# Screening of crystals of two elements: minimum direct gaps

Listed below are the minimum direct gaps of 13 crystals of two elements, as obtained from calculations at the MS2 level with GPAW. All structures were first relaxed using PBEsol, and the present calculations were performed on these relaxed structures. The column for mean atomic mass is derived from the chemical formulae rather than from the calculations.

```
crystal             minimum direct gap (eV)  mean atomic mass (u)
Al2O3 (R-3c)                          6.607                    20
SiO2 (P3_121)                         6.540                    20
AlP (zinc blende)                     4.074                    29
ZrO2 (P4_2/mnm)                       4.002                    41
SrO (P4/nmm)                          3.722                    52
MgTe (zinc blende)                    3.178                    76
Ga2O3 (R-3)                           3.137                    37
CeO2 (fluorite)                       2.295                    57
Ga2O3 (R3m)                           2.088                    37
Al2Se3 (R3)                           1.861                    58
In2O3 (R-3c)                          1.443                    56
SnO2 (P4_2/nmc)                       1.372                    50
In2Se3 (Imm2)                         0.681                    93
```

Of all entries, Al2O3 has the largest minimum direct gap and In2Se3 the smallest minimum direct gap, at 6.607 eV and 0.681 eV respectively. Crystals with a larger minimum direct gap tend to have a lower mean atomic mass, although the trend is not without exceptions. One departure from the trend concerns MgTe and SnO2. With 3.178 eV against 1.372 eV, MgTe has the larger minimum direct gap, but its mean atomic mass (76 u) is higher than that of SnO2 (50 u). Another departure is seen for SrO relative to Ga2O3 (R3m), where a larger minimum direct gap of 3.722 eV, against 2.088 eV, is accompanied by a mean atomic mass that is higher (52 u as opposed to 37 u for Ga2O3 (R3m)). MgTe and Ga2O3 (R-3) have nearly the same minimum direct gap (3.178 eV and 3.137 eV), yet their mean atomic mass values differ clearly, at 76 u against 37 u.